Crystals of three elements: computed formation energy, density of states near the Fermi level and volume per atom

Calculations with r2SCAN, carried out in VASP 6.6.1, give the formation energy, density of states near the Fermi level and volume per atom of the 8 crystals of three elements listed below.

| crystal | structure | formation energy (eV/atom) | DOS within 0.2 eV of the Fermi level (states/eV per atom) | volume per atom (Å³) |
|---|---|---|---|---|
| NbWMo | Fmm2 | −0.067 | 0.466 | 16.421 |
| TaWMo | Fmm2 | −0.077 | 0.465 | 16.451 |
| TiAl4Mo | Amm2 | −0.338 | 0.575 | 15.267 |
| Ta2WSi6 | C222 | −0.368 | 0.251 | 14.066 |
| VMoAs2 | P3m1 | −0.394 | 0.622 | 15.632 |
| CdCu4O5 | I-4m2 | −0.646 | 0.986 | 12.065 |
| Al4Ni3Pt | P4/mmm | −0.765 | 0.396 | 12.390 |
| RuSiO4 | Cmmm | −1.954 | 0.365 | 9.120 |

In most cases, a crystal with a higher formation energy also has a larger volume per atom. An exception to the tendency is found in NbWMo and TaWMo, where the formation energy is higher for NbWMo (−0.067 eV/atom versus −0.077 eV/atom) while the volume per atom of NbWMo is smaller (16.421 Å³ versus 16.451 Å³). TaWMo has the largest volume per atom in the table, 16.451 Å³, and RuSiO4 the smallest volume per atom, 9.120 Å³. A mean volume per atom of 15.943 Å³ is found for the 4 crystals that contain molybdenum, compared with 11.910 Å³ for the others.